# Point defects in crystals that contain chlorine: calculated change in volume per atom and maximum gap near the Fermi level

For 8 point defects in crystals that contain chlorine, the table reports the change in volume per atom and maximum gap near the Fermi level. All entries come from r2SCAN calculations that we run in VASP 6.6.1.

| crystal | crystal structure | defect | change in volume (%) | max. gap near the Fermi level (eV) |
|---|---|---|---|---|
| SrCl2 | fluorite | 25% Se | 4.6 | 3.7 |
| Cs3P2Cl9 | P-3m1 | As-doped, cell of 28 atoms | 0.9 | 2.4 |
| Ca2AsCl | P3m1 | S-doped, cell of 36 atoms | -0.6 | 2.1 |
| Cs2SnCl6 | Fm-3m | Te-doped, cell of 36 atoms | 0.5 | 2.7 |
| KNaCl2 | P4/mmm | Te-doped, cell of 32 atoms | 3.0 | 3.1 |
| CaCl2 | Pnnm | 25% Sb | 3.5 | 2.0 |
| RbK2Cl3 | Immm | 10% Ba | 3.6 | 5.5 |
| InCl | Cmcm | Te-doped, cell of 24 atoms | -2.0 | 0.9 |

The maximum gap near the Fermi level and the change in volume per atom follow a common trend: where the maximum gap near the Fermi level is larger, the change in volume per atom is usually larger too. One exception is Te-doped Cs2SnCl6: its maximum gap near the Fermi level is larger than that of CaCl2 with 25% Sb (2.7 eV against 2.0 eV), yet its change in volume per atom is smaller (0.5 % against 3.5 %). The maximum gap near the Fermi level ranges from 0.9 eV for Te-doped InCl to 5.5 eV for RbK2Cl3 with 10% Ba.